The values in this table are calculated effective electron mass and minimum direct gap for 8 crystals that contain aluminium, obtained with PW91 as implemented in GPAW 26.7.0. Structures used here come from an earlier relaxation with PBEsol. The mean atomic mass is not a calculated result but follows from the formula.

| crystal | structure | electron mass (mₑ) | mean atomic mass (u) | minimum direct gap (eV) |
|---|---|---|---|---|
| Al4Ga4As5P3 | Pm | 0.2 | 53.40 | 1.10 |
| Al2O3 | P3_121 | 0.4 | 20.39 | 3.73 |
| Al2CuAgCl8 | P-4 | 1.1 | 42.41 | 2.36 |
| AlGa2As2P | I-4m2 | 0.1 | 57.87 | 1.35 |
| Al2AsP | R3m | 0.3 | 39.96 | 2.24 |
| AlNO4 | P3_221 | 0.6 | 17.50 | 5.82 |
| ScAl2GaO6 | R3 | 0.5 | 26.46 | 4.69 |
| GaAl3N4 | Cm | 0.3 | 25.84 | 3.58 |

- The effective electron mass is largest for Al2CuAgCl8 (1.1 mₑ) and smallest for AlGa2As2P (0.1 mₑ).
- The effective electron mass and the minimum direct gap tend to rise together: a larger effective electron mass usually goes with a larger minimum direct gap.
- The tendency does not hold for Al2CuAgCl8 and Al2O3. Although the effective electron mass of Al2CuAgCl8, 1.1 mₑ, is larger than that of Al2O3, 0.4 mₑ, its minimum direct gap of 2.36 eV is smaller than the 3.73 eV of Al2O3.

The calculations do not settle which of these crystals can actually be made. Some of them exist only on paper.